Table of volume per atom, Young's modulus and elastic constant C11 for crystals that contain tin

Listed are 16 crystals that contain tin with their volume per atom, Young's modulus and elastic constant C11, as calculated by PET-OMAD-S in UPET 0.3.1.

```
crystal             volume per atom (Å³)  Young's modulus (GPa)  C11 (GPa)
SnPb (rock salt)                  30.234                   40.9     109.13
Si2SnPb (P3m1)                    28.150                   65.8      86.83
GeSnTeS (R3m)                     25.145                   59.5      82.17
SnAs (rock salt)                  23.278                   77.2     134.70
BaGaSnH (P3m1)                    23.164                   64.3      93.39
Cd2SiSnP4 (I-4)                   22.920                   84.7     102.34
CaRu4Sn6 (I-42m)                  20.788                  160.8     207.83
CuAuSn2 (R3)                      20.441                   69.8     110.02
CdPt2Sn (P-6m2)                   19.891                   76.1     136.45
CuPtSn2 (P-3m1)                   19.241                   98.5     138.04
Ge2SnC (P-6m2)                    19.178                  133.4     158.72
AuPdSn (I4/mmm)                   18.444                   83.1     139.59
Li4Au2SnPb (R3m)                  17.324                   50.2     101.45
Mo6SnAs (Pm-3)                    15.507                  296.3     437.06
Ni3Sn (Cu3Au type)                12.424                  216.2     259.29
Si4SnC5 (P3m1)                    11.404                  342.9     399.07
```

At the ends of the range of the volume per atom stand SnPb (30.234 Å³) and Si4SnC5 (11.404 Å³). Crystals with a higher elastic constant C11 tend to have a smaller volume per atom, though not without exceptions.

An exception is seen for CaRu4Sn6 and Li4Au2SnPb: CaRu4Sn6 has the higher elastic constant C11 of the two (207.83 GPa against 101.45 GPa), yet its volume per atom is larger (20.788 Å³ against 17.324 Å³). The tendency is also broken by SnPb and BaGaSnH: the elastic constant C11 is higher for SnPb (109.13 GPa) than for BaGaSnH (93.39 GPa), yet the volume per atom of SnPb, 30.234 Å³, is larger than the 23.164 Å³ found for BaGaSnH. A similar elastic constant C11 does not imply a similar volume per atom: SnPb and CuAuSn2, with 109.13 GPa and 110.02 GPa, have a volume per atom of 30.234 Å³ and 20.441 Å³, respectively. The 3 crystals that contain lead have a mean volume per atom of 25.236 Å³, the others one of 19.371 Å³.